Calculated values (r2SCAN, VASP 6.6.1) of the lattice parameter a, density of states at the Fermi level and formation energy are listed for 6 crystals of the Cu3Au type. No calculation is needed for the mean atomic mass, which follows from the formula.

```
crystal,a (Å),mean atomic mass (u),DOS at the Fermi level (states/eV per atom),formation energy (eV/atom)
CeZr3,4.602,103.45,1.608,0.1331
ScZr3,4.545,79.66,1.582,0.0472
Pt3Pb,4.098,198.11,0.294,-0.1166
Pt3Sn,4.029,175.99,0.298,-0.3920
InPt3,4.018,175.01,0.774,-0.4298
GaPt3,3.911,163.74,0.680,-0.4617
```

The density of states at the Fermi level is highest for CeZr3 (1.608 states/eV per atom) and lowest for Pt3Pb (0.294 states/eV per atom). In most cases, the crystal with the higher mean atomic mass has the lower density of states at the Fermi level. Counterexample: CeZr3 and ScZr3. Mean atomic mass: 103.45 u and 79.66 u. Density of states at the Fermi level: 1.608 states/eV per atom and 1.582 states/eV per atom. So CeZr3 has the higher mean atomic mass and yet the higher density of states at the Fermi level.